Elastic constant C33 and elastic constant C12 of crystals that contain mercury

The table summarizes the elastic constant C33 and elastic constant C12 computed for 9 crystals that contain mercury, using the r2SCAN method as implemented in the unnamed code.

| crystal | C33 (GPa) | C12 (GPa) |
|---|---|---|
| MgZnHgO3 (P3m1) | 240.14 | 96 |
| CdHg2S3 (P3m1) | 89.91 | 49 |
| CdHg2Se3 (P3m1) | 77.76 | 41 |
| Hg3TeSeS (P3m1) | 77.78 | 41 |
| Hg3TeS2 (P3m1) | 81.47 | 39 |
| CdHg4S5 (I-4m2) | 68.86 | 38 |
| HgZnTe2 (P6_3mc) | 82.70 | 33 |
| CdHg2Te3 (P3m1) | 65.18 | 31 |
| HgPbTeSe (P3m1) | 40.64 | 29 |

The highest elastic constant C33 is found for MgZnHgO3 (240.14 GPa), the lowest for HgPbTeSe (40.64 GPa). Crystals with a higher elastic constant C33 tend to show a higher elastic constant C12 as well. An exception is provided by HgZnTe2 and CdHg2Se3: HgZnTe2 has the higher elastic constant C33 (82.70 GPa against 77.76 GPa), yet its elastic constant C12 is lower (33 GPa against 41 GPa). When the crystals are divided according to whether they contain tellurium, mean elastic constants C33 of 69.55 GPa (for the 5 that do) and 119.17 GPa (for the others) are obtained. In the series CdHg2S3 89.91 GPa, CdHg2Se3 77.76 GPa, CdHg2Te3 65.18 GPa, where a single element is replaced by the next member down its group, the elastic constant C33 decreases at every step.